**Computed phonon-limited resistivity at 300 K and lattice parameter a of selected crystals of space group P4/mmm**

Table contents: phonon-limited resistivity at 300 K and lattice parameter a of 6 crystals of space group P4/mmm, from r2SCAN calculations performed with the unnamed code.

| crystal | resistivity from phonons at 300 K (μΩ cm) | a (Å) |
|---|---|---|
| TaPt | 9.97 | 2.803 |
| TaAu | 12.39 | 2.885 |
| Al3Ni2Rh | 8.41 | 2.904 |
| Al3RhRu2 | 8.46 | 2.976 |
| Al3RhIr2 | 5.16 | 2.988 |
| AuRh | 12.88 | 2.802 |

In most cases the lattice parameter a is smaller where the phonon-limited resistivity at 300 K is higher. TaAu deviates from this trend: its phonon-limited resistivity at 300 K (12.39 μΩ cm) exceeds that of TaPt (9.97 μΩ cm), yet its lattice parameter a (2.885 Å) is larger than that of TaPt (2.803 Å).